**Calculated change in volume per atom, distance to the site's neighbours and substitution energy of point defects in crystals that contain sulfur**

The following table gives calculated values of change in volume per atom, distance to the site's neighbours and substitution energy for 15 point defects in crystals that contain sulfur. All values were obtained with MACE-MPA-0+D3(BJ) in MACE.

\begin{tabular}{lrrrrr}
\hline
crystal & crystal structure & defect & change in volume (\%) & mean distance to neighbours (Å) & substitution energy (eV) \\
\hline
ZrSnS4 & P-3m1 & Ti-doped, cell of 24 atoms & -1.711 & 2.4582 & 0.98 \\
Cu2ZnSnS4 & I-42m & Ga-doped, cell of 32 atoms & -1.557 & 2.3047 & -0.74 \\
ZrTiS4 & P-3m1 & P-doped, cell of 24 atoms & -1.448 & 2.5830 & 2.36 \\
SnS2 & CdI2 type & Pt-doped, cell of 27 atoms & -1.186 & 2.4100 & 0.26 \\
WMoS4 & R3m & P-doped, cell of 24 atoms & -1.061 & 2.4008 & 1.53 \\
PtSnS4 & P3m1 & In-doped, cell of 36 atoms & -0.906 & 2.6059 & 0.46 \\
Ba3Sc2S6 & I4/mmm & Sr-doped, cell of 33 atoms & -0.681 & 3.5135 & 0.35 \\
Hf3Se2S4 & P-3m1 & As-doped, cell of 36 atoms & -0.418 & 2.6731 & 2.08 \\
ZrSn2Se2S4 & P3m1 & Hf-doped, cell of 36 atoms & -0.151 & 2.6004 & -0.11 \\
Mo2SeS3 & P-6m2 & Re-doped, cell of 36 atoms & 0.283 & 2.4579 & 1.33 \\
BiSI & Pnma & Hf-doped, cell of 24 atoms & 0.388 & 2.4350 & -1.95 \\
WSeS & P6\_3mc & Sb-doped, cell of 24 atoms & 0.469 & 2.7455 & 1.60 \\
ZnHgTeS & Pmm2 & Ga-doped, cell of 32 atoms & 0.628 & 2.5188 & 0.47 \\
Sn2SeS3 & P3m1 & As-doped, cell of 36 atoms & 0.688 & 2.6790 & 1.65 \\
WS2 & P6\_3/mmc & Rh-doped, cell of 24 atoms & 0.827 & 2.3885 & 2.24 \\
\hline
\end{tabular}

The change in volume per atom and the distance to the site's neighbours show no discernible correlation here. The distance to the site's neighbours ranges from 2.3047 Å for Ga-doped Cu2ZnSnS4 to 3.5135 Å for Sr-doped Ba3Sc2S6.